Computed elastic constant C44, density and bulk modulus for crystals that contain sodium

The elastic constant C44, density and bulk modulus shown here for 9 crystals that contain sodium come from MACE-MPA-0 calculations run in MACE.

| crystal | structure | C44 (GPa) | density (g/cm³) | bulk modulus (GPa) |
|---|---|---|---|---|
| Na2InSn | P6_3/mmc | 5 | 3.9 | 20.63 |
| NaC | I4_1/acd | 10 | 1.6 | 50.69 |
| NaSb | P4/mmm | 12 | 4.5 | 35.08 |
| NaYBiI | P4/mmm | 12 | 5.6 | 35.78 |
| NaLaTa2O6 | Fm-3m | 31 | 7.9 | 206.88 |
| Na2NbOsO6 | R-3 | 45 | 5.9 | 135.83 |
| Na2LaNdO4 | I-4m2 | 46 | 5.0 | 87.30 |
| NaLiZrMoO6 | R3 | 49 | 4.3 | 94.64 |
| NaNbO3 | cubic perovskite | 68 | 4.2 | 175.16 |

Among these, NaLaTa2O6 has the highest bulk modulus (206.88 GPa) and Na2InSn has the lowest bulk modulus (20.63 GPa). Crystals with a higher elastic constant C44 tend to have a higher bulk modulus as well. Not every pair fits. The elastic constant C44 of NaLiZrMoO6 is higher than that of NaLaTa2O6 (49 GPa against 31 GPa), and still the bulk modulus of NaLiZrMoO6 is lower (94.64 GPa against 206.88 GPa).